This table contains 8 crystals of two elements. Their minimum direct gap and minimum optical phonon frequency were computed in Quantum ESPRESSO with vdW-DF3-opt2.

```
crystal,structure,minimum direct gap (eV),min. optical phonon at Γ (cm⁻¹)
Si5Sn,I-4m2,0.300,81.8
SiSe2,CdI2 type,1.080,126.5
SiS2,CdI2 type,1.928,229.8
ZnS,wurtzite,2.010,67.5
BN,Fmm2,4.479,740.4
BN,P6_3/mmc,4.521,51.8
CO,P2_13,5.764,35.5
SiO2,CdI2 type,6.242,541.5
```

The minimum direct gap does not follow the minimum optical phonon frequency in any clear way here. The minimum optical phonon frequency is seen to fall at every step of the series SiO2 541.5 cm⁻¹, SiS2 229.8 cm⁻¹, SiSe2 126.5 cm⁻¹, in which a single element is replaced by the next one down its group.